Below, the volume per atom, net spin moment per atom and formation energy of 8 crystals that contain vanadium are shown. These values were obtained from PBE+U calculations in VASP 6.6.1. No calculation gives the mean atomic mass. It is read from the formula.

```json
[
  {"crystal": "Li4V3GaO8", "structure": "C2/m", "volume per atom (Å³)": 9.4, "mean atomic mass (u)": 23.6, "net moment per atom (μB)": 0.125, "formation energy (eV/atom)": -2.445},
  {"crystal": "V3FeO7", "structure": "R-3", "volume per atom (Å³)": 11.7, "mean atomic mass (u)": 29.2, "net moment per atom (μB)": 0.091, "formation energy (eV/atom)": -2.224},
  {"crystal": "NaV3Ni2O8", "structure": "Cm", "volume per atom (Å³)": 11.3, "mean atomic mass (u)": 30.1, "net moment per atom (μB)": 0.143, "formation energy (eV/atom)": -2.041},
  {"crystal": "K2LaV2O7", "structure": "P2_1/m", "volume per atom (Å³)": 13.5, "mean atomic mass (u)": 35.9, "net moment per atom (μB)": 0.083, "formation energy (eV/atom)": -2.728},
  {"crystal": "BaCaV2O6", "structure": "Cmcm", "volume per atom (Å³)": 12.0, "mean atomic mass (u)": 37.5, "net moment per atom (μB)": 0.000, "formation energy (eV/atom)": -2.864},
  {"crystal": "V3Cd2O8", "structure": "C2/m", "volume per atom (Å³)": 12.4, "mean atomic mass (u)": 38.9, "net moment per atom (μB)": 0.231, "formation energy (eV/atom)": -2.175},
  {"crystal": "VAg2F5", "structure": "C2/c", "volume per atom (Å³)": 15.0, "mean atomic mass (u)": 45.2, "net moment per atom (μB)": 0.000, "formation energy (eV/atom)": -2.243},
  {"crystal": "Ba4VFeO8", "structure": "Cmmm", "volume per atom (Å³)": 15.5, "mean atomic mass (u)": 56.0, "net moment per atom (μB)": 0.000, "formation energy (eV/atom)": -2.764}
]
```

When the crystals are compared, a larger net spin moment per atom is usually matched by a higher formation energy. Against this tendency, the formation energy of K2LaV2O7 (-2.728 eV/atom) is lower than that of VAg2F5 (-2.243 eV/atom), although K2LaV2O7 has a larger net spin moment per atom (0.083 μB against 0.000 μB).